## Calculated volume per atom and formation energy for crystals that contain molybdenum

For this report, 11 crystals that contain molybdenum were studied. Their volume per atom and formation energy, as calculated with rev-vdW-DF2 in VASP, are shown in the table. It should be said that the mean atomic mass is taken from the formula and not from the calculations.

| crystal | structure | mean atomic mass (u) | volume per atom (Å³) | formation energy (eV/atom) |
|---|---|---|---|---|
| Ti2TaMoSe8 | Pmm2 | 84 | 21.6 | −0.8758 |
| WMo3TeSe3S4 | Pm | 80 | 19.9 | −0.7739 |
| TiReMo2Te8 | Pmm2 | 121 | 25.4 | −0.2691 |
| ZrMoSn2Se4S4 | P3m1 | 72 | 23.3 | −0.6792 |
| Ti3MoSe6S2 | P3m1 | 65 | 20.8 | −0.9989 |
| Cr2ReMoO12 | Pm | 36 | 11.9 | −1.7253 |
| TaMoSe4 | Pm | 99 | 21.0 | −0.7394 |
| WMo3Te3Se5 | P3m1 | 104 | 22.2 | −0.4571 |
| WMo3Te8 | Pmm2 | 124 | 25.4 | −0.2057 |
| Nb2WMoS8 | Pmm2 | 60 | 18.6 | −1.0990 |
| MoO2 | Fd-3m | 43 | 11.4 | −1.7455 |

The formation energy and the volume per atom seem to follow each other: in most cases, a crystal with a higher formation energy also has a larger volume per atom. An exception is WMo3TeSe3S4: its formation energy is higher than that of Ti2TaMoSe8 (−0.7739 eV/atom against −0.8758 eV/atom), yet its volume per atom is smaller (19.9 Å³ against 21.6 Å³). The formation energy ranges from −1.7455 eV/atom for MoO2 up to −0.2057 eV/atom for WMo3Te8. If the table is split, the 4 crystals that contain tellurium give a mean formation energy of −0.4264 eV/atom, and the remaining crystals give −1.1233 eV/atom.